# Calculated band gaps for crystals that contain hafnium

For 11 crystals that contain hafnium, band gaps were computed at the r2SCAN+rVV10 level with the unnamed plane-wave code, as listed below. The column of mean atomic mass was taken from the formulas, not computed.

| crystal | band gap (eV) | mean atomic mass (u) |
|---|---|---|
| HfO2 (P4_2/nmc) | 5.22 | 70 |
| HfO2 (Pca2_1) | 4.94 | 70 |
| HfO2 (CdI2 type) | 4.92 | 70 |
| SrHfO3 (cubic perovskite) | 4.37 | 63 |
| Ba2HfO4 (I4/mmm) | 3.76 | 74 |
| SrHfBr6 (Fm-3m) | 3.34 | 93 |
| HfI4 (C2/c) | 2.31 | 137 |
| Hf2N2O (P2_1/m) | 1.54 | 80 |
| SrHfN2 (R-3m) | 0.59 | 74 |
| HfTeS (P3m1) | 0.04 | 113 |
| HfSi (Pnma) | 0.00 | 103 |

The band gap ranges from 0.00 eV for HfSi to 5.22 eV for HfO2 (P4_2/nmc). A higher mean atomic mass tends to go with a smaller band gap in this set. The trend breaks for SrHfBr6 and SrHfN2. Although the mean atomic mass of SrHfBr6 is higher, at 93 u against 74 u, its band gap of 3.34 eV is larger than the 0.59 eV of SrHfN2. Averaged over the 6 crystals that contain oxygen, the band gap is 4.12 eV. The remaining entries average 1.26 eV.